Calculated distance to the site's neighbours, density of states near the Fermi level and change in volume per atom of point defects in crystals that contain ruthenium

Calculations with the unnamed code at the PBEsol level furnish the distance to the site's neighbours, density of states near the Fermi level and change in volume per atom of the 11 point defects in crystals that contain ruthenium collected in the following table.

```
crystal	crystal structure	defect	mean distance to neighbours (Å)	DOS within 0.4 eV of the Fermi level (states/eV per atom)	change in volume (%)
CaRuO3	P6_322	In-doped, cell of 30 atoms	2.247	0.55	-1.5
RuO2	P4_2/mnm	Na-doped, cell of 24 atoms	2.188	0.56	2.8
SrRuO3	Cmcm	16.7% N	1.881	0.58	1.3
Nb3Ru	P4/mmm	Mo-doped, cell of 32 atoms	2.744	0.62	-0.4
Ga4Ru3	C2/m	16.7% Ag, −0.5% biaxial strain in the (100) plane	2.667	0.65	3.8
TiAl5Ru6	Cmmm	Cd-doped, cell of 36 atoms	2.658	0.77	1.2
Ru	hcp	4.17% Ag	2.707	0.86	0.9
RuMo	WC type	Cr-doped, cell of 36 atoms	2.682	0.96	-0.7
Rh2Ru5	C2/m	Ir-doped, cell of 35 atoms	2.676	1.04	0.1
ThRu2	I4_1/amd	Pt-doped, +1% biaxial strain in the (001) plane, cell of 24 atoms	2.717	1.09	0.3
NbRu3	Cu3Au type	11.1% Zr	2.771	1.12	0.6
```

The density of states near the Fermi level is highest for NbRu3 with 11.1% Zr, with 1.12 states/eV per atom, and lowest for In-doped CaRuO3, with 0.55 states/eV per atom. A higher density of states near the Fermi level tends to accompany a larger distance to the site's neighbours in this table.

Compare Ir-doped Rh2Ru5 with Mo-doped Nb3Ru: the density of states near the Fermi level is higher for Ir-doped Rh2Ru5 (1.04 states/eV per atom, against 0.62 states/eV per atom), whereas the distance to the site's neighbours is smaller (2.676 Å, against 2.744 Å). If one separates the 3 crystals that contain oxygen from the others, the mean density of states near the Fermi level is 0.56 states/eV per atom in the first group and 0.89 states/eV per atom in the second.